**Computed density, volume per atom and band gap for crystals of space group Pmm2**

We calculated the density, volume per atom and band gap of 7 crystals of space group Pmm2. The calculations used HSE06 and were run in VASP 6.6.1. Unlike the other columns, the mean atomic mass was not calculated. It is taken from the formula.

| crystal | mean atomic mass (u) | density (g/cm³) | volume per atom (Å³) | band gap (eV) |
|---|---|---|---|---|
| Na2PC2N | 19.2 | 1.6 | 20.345 | 3.67 |
| Al3InAs4 | 61.9 | 4.3 | 24.094 | 2.02 |
| Al3InSb4 | 85.4 | 4.6 | 30.655 | 1.52 |
| ZnIn2SnP4 | 67.2 | 4.6 | 24.325 | 1.13 |
| Si7Ge | 33.7 | 2.7 | 20.350 | 1.11 |
| Si7Sn | 39.4 | 3.0 | 21.570 | 0.85 |
| SiGe2Sn | 73.0 | 4.9 | 24.921 | 0.17 |

The order by volume per atom and the order by mean atomic mass are identical, without exception. The 3 crystals that contain indium have a mean volume per atom of 26.358 Å³. The others have a mean of 21.797 Å³. Of all crystals in the table, Al3InSb4 has the largest volume per atom and Na2PC2N the smallest.